## Films that contain nitrogen: electron affinity and ionisation energy

Below are the electron affinity and ionisation energy of 7 films that contain nitrogen. None of these values is measured: each was calculated with WC, using GPAW. The crystal structures had been relaxed with PBEsol before these calculations were carried out.

| crystal | crystal structure | film | electron affinity (eV) | ionisation energy (eV) |
|---|---|---|---|---|
| Si2GeN4(010) | P2_1/m | 7.4 Å | 4.7 | 5.710 |
| In3SbPN(11-20) | P3m1 | 6.1 Å | 4.4 | 4.578 |
| B3P2N(110) | – | 10 Å, N at the surface | 4.2 | 4.910 |
| InAlN2(100) | Pmn2_1 | 9.9 Å | 4.2 | 5.575 |
| AlGaPN(010) | Cm | 8.7 Å | 4.0 | 4.805 |
| BN(110) | zinc blende | 5.1 Å | 3.9 | 6.373 |
| Sc3In2N5(001) | – | 11 Å, In at the surface | 3.9 | 4.033 |

BN(110) has the highest ionisation energy in the table, at 6.373 eV, whereas the lowest ionisation energy belongs to Sc3In2N5(001), at 4.033 eV. No clear trend links the ionisation energy to the electron affinity in these results. Averaged over the 3 crystals that contain indium, the ionisation energy is 4.729 eV. The remaining crystals average 5.450 eV.